Mean nearest-neighbour distance and band gap of crystals of space group P6_3mc that contain sulfur

For 15 crystals of space group P6_3mc that contain sulfur, the mean nearest-neighbour distance and band gap were calculated with LDA using CP2K, and the results are collected below.

| crystal | mean nearest-neighbour distance (Å) | band gap (eV) |
|---|---|---|
| SnSeS | 2.617 | 0.3 |
| SnS2 | 2.556 | 0.7 |
| ZrS2 | 2.528 | 0.6 |
| HgS | 2.524 | 0.0 |
| CdS | 2.512 | 0.9 |
| MgCd2S3 | 2.481 | 1.4 |
| MgS | 2.442 | 3.1 |
| MoSeS | 2.429 | 0.6 |
| ZnIn2S4 | 2.418 | 0.2 |
| GaInS2 | 2.413 | 0.9 |
| Al2SeS | 2.363 | 1.1 |
| GaS | 2.314 | 1.3 |
| ZnS | 2.298 | 2.1 |
| CaHgSO | 2.279 | 0.7 |
| CuS | 2.203 | 0.0 |

SnSeS has the largest mean nearest-neighbour distance in the table, at 2.617 Å, and CuS the smallest, at 2.203 Å. No clear link between the band gap and the mean nearest-neighbour distance shows up in these results. In the series ZnS 2.298 Å, CdS 2.512 Å, HgS 2.524 Å, only one element changes, moving down its group, and the mean nearest-neighbour distance goes up at every step.

As a rule, LDA gives band gaps that are somewhat smaller than the measured ones.